Here you will find calculated values of the lattice parameter a, band gap and effective hole mass for 6 crystals of space group I-43m. The calculations were done with PBE in VASP.

```
crystal	a (Å)	band gap (eV)	hole mass (mₑ)
NbTl3Se4	8.042	2.11	0.73
VTl3Se4	7.906	1.56	1.08
Tl3SbS4	7.887	1.44	0.71
Si	10.102	1.34	0.41
Na3NbSe4	7.501	1.28	0.66
In3SbS4	7.767	0.64	0.51
```

The effective hole mass ranges from 0.41 mₑ for Si to 1.08 mₑ for VTl3Se4. Looking at the effective hole mass and the band gap side by side, the two tend to rise together. Compare VTl3Se4 with NbTl3Se4. Although VTl3Se4 has the larger effective hole mass (1.08 mₑ, against 0.73 mₑ for NbTl3Se4), its band gap of 1.56 eV is smaller than the 2.11 eV of NbTl3Se4. If the table is split into the 3 crystals that contain thallium and the rest, the mean effective hole mass is 0.84 mₑ for the first group and 0.53 mₑ for the second. Band gaps calculated with PBE are usually smaller than measured ones.